# Point defects in crystals that contain copper compared by change in volume per atom, distance to the site's neighbours and maximum gap near the Fermi level

Below are 10 point defects in crystals that contain copper. For each, the table gives change in volume per atom, distance to the site's neighbours and maximum gap near the Fermi level, calculated with PBE in GPAW.

| crystal | crystal structure | defect | change in volume (%) | mean distance to neighbours (Å) | max. gap near the Fermi level (eV) |
|---|---|---|---|---|---|
| Cu2O | Pn-3m | 25% N | −1.19 | 1.836 | 0.67 |
| ScCuSO | Pmm2 | 12.5% Zn | 0.53 | 2.162 | 0.29 |
| CuBS2 | I-42d | Cl-doped, cell of 32 atoms | 1.95 | 2.172 | 0.95 |
| InCuGeS4 | I-4 | Si-doped, cell of 35 atoms | −2.36 | 2.185 | 1.02 |
| CuI | zinc blende | Se-doped, cell of 32 atoms | −1.75 | 2.349 | 1.08 |
| SrCu2O2 | I4_1/amd | 25% F | 8.52 | 2.519 | 0.69 |
| NaCuSe | Cmme | 25% Sb, +0.8% biaxial strain in the (110) plane | 3.22 | 2.605 | 0.22 |
| NbCu3Se4 | P-43m | Te-doped, cell of 32 atoms | 0.91 | 2.619 | 1.30 |
| RbCuTe | P4/nmm | 12.5% Zn, +1% biaxial strain in the (001) plane | 0.18 | 2.797 | 0.21 |
| BaCu2Se2 | I4/mmm | Br-doped, cell of 25 atoms | 4.35 | 3.378 | 0.75 |

No clear link between maximum gap near the Fermi level and change in volume per atom appears here. Of all the crystals here, Te-doped NbCu3Se4 has the largest maximum gap near the Fermi level. Its value is 1.30 eV. The smallest maximum gap near the Fermi level is that of RbCuTe with 12.5% Zn, 0.21 eV.